**Calculated density of states near the Fermi level, Fermi velocity and density for crystals of space group I4/mmm**

We calculate the density of states near the Fermi level, Fermi velocity and density of 9 crystals of space group I4/mmm with rev-vdW-DF2, running CP2K 2026.2, and collect the results in this table. The calculations do not produce the mean atomic mass. We compute it from the formula.

```
crystal  DOS within 0.2 eV of the Fermi level (states/eV per atom)  mean Fermi velocity (×10⁵ m/s)  density (g/cm³)  mean atomic mass (u)
MgN2                                                          0.55                           3.913            2.860                 17.44
CaN2                                                          0.45                           5.372            2.956                 22.70
SrN2                                                          0.52                           5.092            4.183                 38.54
TaAl2                                                         0.68                           5.185            7.777                 78.30
V2W                                                           1.17                           4.262           11.243                 95.24
In2Ag                                                         0.43                          11.505            8.030                112.50
Nb2W                                                          0.95                           5.385           11.890                123.22
AlAu2                                                         0.24                          11.498           14.062                140.31
Ir                                                            1.21                           6.428           21.616                192.22
```

The table's highest density belongs to Ir (21.616 g/cm³), its lowest to MgN2 (2.860 g/cm³). In most cases, a crystal whose mean atomic mass is higher also has a higher density. In2Ag breaks the pattern relative to V2W. Its mean atomic mass is higher (112.50 u against 95.24 u), while its density is lower (8.030 g/cm³ against 11.243 g/cm³). In2Ag is less dense than V2W despite its heavier atoms. The reason is the volume per atom, 23.27 Å³ for In2Ag against 14.07 Å³ for V2W. The series MgN2 2.860 g/cm³, CaN2 2.956 g/cm³, SrN2 4.183 g/cm³ replaces one element by the next one down its group, and the density grows at every step. For the 3 crystals that contain nitrogen, the density averages 3.333 g/cm³, compared with 12.436 g/cm³ for the rest.